Crystals that contain nitrogen: mean nearest-neighbour distance and formation energy

I ran PET-OMAD-S calculations in UPET 0.3.1 for 11 crystals that contain nitrogen, and the table gives the resulting mean nearest-neighbour distance and formation energy.

```
crystal           mean nearest-neighbour distance (Å)  formation energy (eV/atom)
Zr2CN (P-3m1)                                  2.3030                      -1.480
Y2AlInN4 (P2/m)                                2.2441                      -1.106
Sc2TaNbN4 (P3m1)                               2.1826                      -1.786
Nb2N (P-31m)                                   2.1465                      -1.069
TaNbVN3 (Amm2)                                 2.1426                      -1.325
TiTaN2 (R-3m)                                  2.1389                      -1.559
YGa2In3N6 (Amm2)                               2.1361                      -0.222
NbN (P-62m)                                    2.0830                      -1.293
Y3Ge6N11 (P4bm)                                1.9037                      -0.658
GaB2SbN2 (P3m1)                                1.6808                       0.059
LiN3 (R-3m)                                    1.4394                      -0.259
```

As a rule, though not without exceptions, a higher formation energy goes together with a smaller mean nearest-neighbour distance in this table. One departure from the trend: Y2AlInN4 has a higher formation energy than TiTaN2 (-1.106 eV/atom versus -1.559 eV/atom), while its mean nearest-neighbour distance is larger (2.2441 Å versus 2.1389 Å). A comparison of Zr2CN with Sc2TaNbN4 also runs against the trend. With -1.480 eV/atom against -1.786 eV/atom, Zr2CN has the higher formation energy, but its mean nearest-neighbour distance of 2.3030 Å is larger than that of Sc2TaNbN4, which is 2.1826 Å. The 3 crystals that contain tantalum have a mean formation energy of -1.557 eV/atom, against -0.753 eV/atom for the others.